Calculations with FLEUR at the PBEsol level have now been completed for 14 crystals of space group Pmn2_1 that contain germanium, and the table gives their densities of states near the Fermi level. The crystal structures used here had been relaxed beforehand with PBE. Unlike the other columns, the mean atomic mass comes from the formula and not from the calculations.

| crystal | mean atomic mass (u) | DOS within 0.2 eV of the Fermi level (states/eV per atom) |
|---|---|---|
| PdIrSiGe | 99.8 | 0.21 |
| Pt2SiGe | 122.7 | 0.25 |
| NiPdSiGe | 66.5 | 0.28 |
| Pd2SiGe | 78.4 | 0.31 |
| AuRhGe2 | 111.3 | 0.31 |
| Ni2SiGe | 54.5 | 0.31 |
| AuIrGe2 | 133.6 | 0.34 |
| CoPdSiGe | 66.5 | 0.37 |
| CoNiSiGe | 54.6 | 0.39 |
| ZnAuGe2 | 101.9 | 0.41 |
| AuPdGe2 | 112.2 | 0.41 |
| Co2SiGe | 54.6 | 0.61 |
| TiTaSiGe | 82.4 | 0.63 |
| Ru2SiGe | 75.7 | 0.75 |

For density of states near the Fermi level, the range runs from 0.21 states/eV per atom for PdIrSiGe up to 0.75 states/eV per atom for Ru2SiGe. As far as this table goes, knowing the density of states near the Fermi level says little about the mean atomic mass.